**Mean nearest-neighbour distance, work function and density of states near the Fermi level of films that contain titanium**

We calculate the mean nearest-neighbour distance, work function and density of states near the Fermi level of 8 films that contain titanium with RPBE, using SIESTA 5.4.2, and collect the results below.

| crystal | crystal structure | film | mean nearest-neighbour distance (Å) | work function (eV) | DOS within 0.2 eV of the Fermi level (states/eV per atom) |
|---|---|---|---|---|---|
| Ti3Al(10-10) | – | 10 Å, Al at the surface | 2.8218 | 4.350 | 1.3 |
| TiAlRe2(010) | – | 9 Å, Al at the surface | 2.6369 | 4.313 | 0.8 |
| TiNbRe2(010) | – | 9 Å, Nb at the surface | 2.6579 | 4.257 | 0.8 |
| TiRe(010) | – | 9 Å, Ti at the surface | 2.6501 | 4.107 | 1.2 |
| TiMo2N3(101) | – | 8 Å, Ti at the surface | 1.9704 | 3.234 | 0.6 |
| TiNiSi2(001) | Pmmn | 14.5 Å | 2.4012 | 3.227 | 0.6 |
| Ti2O3(0001) | R-3c | 4.6 Å | 1.8948 | 3.064 | 0.7 |
| Ti2N(001) | rutile | 4.6 Å | 1.9807 | 2.712 | 1.1 |

Crystals with a larger mean nearest-neighbour distance mostly have a larger work function as well. TiNbRe2(010) and TiAlRe2(010) go the other way. TiNbRe2(010) has the larger mean nearest-neighbour distance, 2.6579 Å against 2.6369 Å, and still its work function is smaller, 4.257 eV against 4.313 eV.

For the 3 crystals that contain rhenium, the work function averages 4.226 eV. The rest average 3.317 eV. The work function ranges from 2.712 eV for Ti2N(001) up to 4.350 eV for Ti3Al(10-10).